Here we look at 8 crystals of space group I-4m2. For each one, the table gives the elastic constant C12 and Poisson's ratio, calculated with PBEsol using VASP 6.6.1.

| crystal | C12 (GPa) | Poisson's ratio |
|---|---|---|
| LaNbGe2O8 | 58.93 | 0.338 |
| Ga2InP3 | 30.18 | 0.263 |
| ZrHf2TiN4 | 116.49 | 0.246 |
| Be4CdTe5 | 21.50 | 0.264 |
| KMnCuS2 | 20.99 | 0.286 |
| Ga2CuSbS2 | 35.71 | 0.310 |
| NbMnO4 | 106.96 | 0.354 |
| BaMgGa3 | 34.06 | 0.219 |

The crystal with the highest elastic constant C12 is ZrHf2TiN4 (116.49 GPa), and the one with the lowest elastic constant C12 is KMnCuS2 (20.99 GPa). It is natural to ask whether the Poisson's ratio and the elastic constant C12 are linked. For the crystals in this table, there is no clear sign that they are.